Crystals of three elements and their densities

The numbers below are calculated, not measured. They give densities for 14 crystals of three elements, from PBE runs in VASP 6.6.1. The mean atomic mass column comes straight from the formula, not from the calculations.

```json
[
  {"crystal": "GaAl3As4", "structure": "Pmm2", "density (g/cm³)": 3.97, "mean atomic mass (u)": 56.3},
  {"crystal": "Pt2SnSe3", "structure": "P-4m2", "density (g/cm³)": 10.04, "mean atomic mass (u)": 124.3},
  {"crystal": "Al2PO", "structure": "P-6m2", "density (g/cm³)": 3.04, "mean atomic mass (u)": 25.2},
  {"crystal": "Zn3BiO", "structure": "Pm-3m", "density (g/cm³)": 8.02, "mean atomic mass (u)": 84.2},
  {"crystal": "Nb2PdSe5", "structure": "P1", "density (g/cm³)": 3.99, "mean atomic mass (u)": 85.9},
  {"crystal": "Al3S4I", "structure": "I-43m", "density (g/cm³)": 3.66, "mean atomic mass (u)": 42.0},
  {"crystal": "MgZn4Te", "structure": "F-43m", "density (g/cm³)": 6.03, "mean atomic mass (u)": 68.9},
  {"crystal": "InGe3O3", "structure": "Cm", "density (g/cm³)": 4.82, "mean atomic mass (u)": 54.4},
  {"crystal": "Ge2SnN2", "structure": "P-3m1", "density (g/cm³)": 6.29, "mean atomic mass (u)": 58.4},
  {"crystal": "CdHgS2", "structure": "P-4m2", "density (g/cm³)": 5.93, "mean atomic mass (u)": 94.3},
  {"crystal": "Ge2Sb2S", "structure": "Cmmm", "density (g/cm³)": 5.71, "mean atomic mass (u)": 84.2},
  {"crystal": "HfW2Te2", "structure": "P4/mmm", "density (g/cm³)": 11.63, "mean atomic mass (u)": 160.3},
  {"crystal": "GeSnTe3", "structure": "R-3m", "density (g/cm³)": 5.70, "mean atomic mass (u)": 114.8},
  {"crystal": "Ga3As2N", "structure": "P-3m1", "density (g/cm³)": 6.36, "mean atomic mass (u)": 62.2}
]
```

HfW2Te2 has the highest density, at 11.63 g/cm³. Al2PO has the lowest, at 3.04 g/cm³. There is a rough trend. A higher density mostly comes with a higher mean atomic mass.

It doesn't hold for every pair. Ge2SnN2 has a density of 6.29 g/cm³ and Nb2PdSe5 one of 3.99 g/cm³. Still, the mean atomic mass of Ge2SnN2 (58.4 u) is lower than that of Nb2PdSe5 (85.9 u). Volume per atom explains why Nb2PdSe5 is the less dense one. It is 35.7 Å³ for Nb2PdSe5 and 15.4 Å³ for Ge2SnN2. This outweighs the heavier atoms of Nb2PdSe5. Of these crystals, 3 contain aluminium. Their mean density is 3.56 g/cm³, against 6.77 g/cm³ for the rest.